## Calculated bulk modulus and mean nearest-neighbour distance of crystals of space group Amm2

The following table gives bulk modulus and mean nearest-neighbour distance for 10 crystals of space group Amm2. These are calculated values, obtained with UPET 0.3.1 at the PET-OMAD-S level.

| crystal | bulk modulus (GPa) | mean nearest-neighbour distance (Å) |
|---|---|---|
| Ta3Nb2N5 | 308 | 2.206 |
| Nb3Zn4W3 | 205 | 2.467 |
| Ta2Nb3P5 | 184 | 2.521 |
| TiNbSi4 | 144 | 2.498 |
| Ba2ZrTiO6 | 132 | 2.119 |
| Ba2TiSnO6 | 131 | 2.120 |
| TiAl4W | 123 | 2.683 |
| In2Cu3Au3 | 112 | 2.664 |
| Sc2Zn2CdPd | 99 | 2.705 |
| GaIn3Sb3As | 44 | 2.688 |

The bulk modulus ranges from 44 GPa for GaIn3Sb3As to 308 GPa for Ta3Nb2N5. On the whole, crystals with a higher bulk modulus have a smaller mean nearest-neighbour distance. Compare Nb3Zn4W3 with Ba2ZrTiO6: bulk modulus 205 GPa against 132 GPa, mean nearest-neighbour distance 2.467 Å against 2.119 Å. Here the higher bulk modulus comes with a larger mean nearest-neighbour distance, contrary to the tendency. Splitting the table, the 4 crystals that contain niobium give a mean bulk modulus of 210 GPa and the others 107 GPa.